## Calculated maximum gap near the Fermi level and maximum atomic spin moment for point defects in crystals that contain sulfur

The table lists maximum gap near the Fermi level and maximum atomic spin moment for 15 point defects in crystals that contain sulfur, all calculated at the PBE level with CP2K 2026.2. All calculations start from structures relaxed with PBEsol.

```
crystal     crystal structure                                                             defect  max. gap near the Fermi level (eV)  max. spin moment of an atom (μB)
Zn5Te3S2                  R3m                         Zn vacancy (site 2 of 5), cell of 29 atoms                                 0.2                               0.0
LiGaS2                   P3m1                                Li-on-Ga antisite, cell of 36 atoms                                 1.0                               0.0
CsLaS2                   R-3m                                         Cd-doped, cell of 28 atoms                                 2.3                               0.2
Bi2SO2                 I4/mmm                                          N-doped, cell of 25 atoms                                 0.9                               0.2
Li2AlInS4                 I-4                         Li vacancy (site 2 of 2), cell of 31 atoms                                 2.8                               0.2
Sb2TeSeS                    –  Se-on-Sb antisite (next to 3 S and 3 Se), sheet, cell of 35 atoms                                 0.6                               0.2
GaS                         –                          Ga-on-S antisite, sheet, cell of 36 atoms                                 1.3                               0.3
Ag3AsS3                   R3c                                         Si-doped, cell of 28 atoms                                 0.7                               0.3
CaMgS2                   R-3m                                         Cu-doped, cell of 28 atoms                                 2.5                               0.4
Sr2MgB2S6                C2/m                                          N-doped, cell of 33 atoms                                 0.9                               0.8
Fe2TeSO8F2                 C2                          O vacancy (site 3 of 4), cell of 27 atoms                                 0.7                               4.1
MnS                      R-3m                                   S interstitial, cell of 29 atoms                                 0.6                               4.4
CdZnS2                   P3m1                                         Mn-doped, cell of 32 atoms                                 1.2                               4.6
MnCdS2                    R3m                                       Cd vacancy, cell of 27 atoms                                 0.5                               4.6
Lu2MnS4                spinel                                   C interstitial, cell of 29 atoms                                 0.6                               4.7
```

The maximum gap near the Fermi level ranges from 0.2 eV for the Zn vacancy in Zn5Te3S2 to 2.8 eV for the Li vacancy in Li2AlInS4. For these entries, maximum gap near the Fermi level and maximum atomic spin moment appear unrelated. Averaged over the 3 crystals that contain tellurium, the maximum gap near the Fermi level is 0.5 eV, against 1.3 eV for the rest.